Crystals that contain lanthanum: effective hole mass and minimum direct gap

Calculated values of the effective hole mass and minimum direct gap are reported here for 8 crystals that contain lanthanum. All calculations used mBJ as implemented in VASP. All calculations start from geometries previously relaxed with PBEsol.

```
crystal	structure	hole mass (mₑ)	minimum direct gap (eV)
LaScNb2O8	I-4	2.02	4.375
KLaHf2O6	Amm2	1.71	3.849
LaY5Ta2O14	C2/m	2.25	4.678
LaLuO3	P-3m1	9.26	5.162
LaYO3	P-3m1	9.03	5.124
LaScO3	P-3m1	3.28	4.033
LaSF	P4/nmm	1.36	2.410
LaLuO3	R-3c	1.35	3.791
```

In terms of effective hole mass, LaLuO3 (P-3m1) (9.26 mₑ) and LaLuO3 (R-3c) (1.35 mₑ) mark the two ends of the range. Crystals with a larger effective hole mass tend to have a larger minimum direct gap as well. The tendency does not hold for LaScO3 compared with LaScNb2O8. Although the effective hole mass of LaScO3 is larger, 3.28 mₑ as opposed to 2.02 mₑ, its minimum direct gap of 4.033 eV is smaller than the 4.375 eV of LaScNb2O8.